### Worked example: volume per atom, density and formation energy of crystals that contain tungsten

Here we look at 14 crystals that contain tungsten. Their volume per atom, density and formation energy, given in the table, come from calculations with PBEsol carried out in GPAW 26.7.0.

```
crystal	volume per atom (Å³)	density (g/cm³)	formation energy (eV/atom)
WTeO6 (P4mm)	13.54	6.2	-1.5139
WGeO5 (Pmma)	12.12	6.6	-1.7052
Zr2TiWSi4 (Pmm2)	16.20	6.7	-0.4764
WO3 (Pbcm)	13.92	6.9	-2.1980
TiWO4 (P2_1/c)	10.81	7.6	-2.4819
NbWSi4 (F222)	13.93	7.7	-0.4652
Ti2Nb3WN6 (P3m1)	9.99	8.9	-1.2498
AlCo2W (Heusler)	12.36	11.0	-0.1832
TaRe2WP4 (Amm2)	14.33	12.5	-0.4689
TaNb2W3C5 (Cm)	11.42	12.9	-0.3257
Ru8W (I4/mmm)	13.63	13.4	0.0914
VW (R-3m)	14.37	13.6	-0.0628
AgW (R-3m)	15.97	15.2	0.5757
Ta3Ru5W2 (P4/mmm)	15.14	15.5	-0.0843
```

If we order the crystals by density, the formation energy mostly increases along the list, so a higher density tends to come with a higher formation energy. One exception is TiWO4 compared with WTeO6. Its density of 7.6 g/cm³ exceeds the 6.2 g/cm³ of WTeO6, while its formation energy of -2.4819 eV/atom is lower than the -1.5139 eV/atom of WTeO6.

The crystals WGeO5 and Zr2TiWSi4 have nearly the same density, 6.6 g/cm³ and 6.7 g/cm³, yet their formation energy differs clearly: -1.7052 eV/atom against -0.4764 eV/atom. Of all the crystals in the table, AgW has the highest formation energy, 0.5757 eV/atom, and TiWO4 the lowest, -2.4819 eV/atom. Among the crystals, 4 contain oxygen. Their mean formation energy is -1.9748 eV/atom, against -0.2649 eV/atom for the others.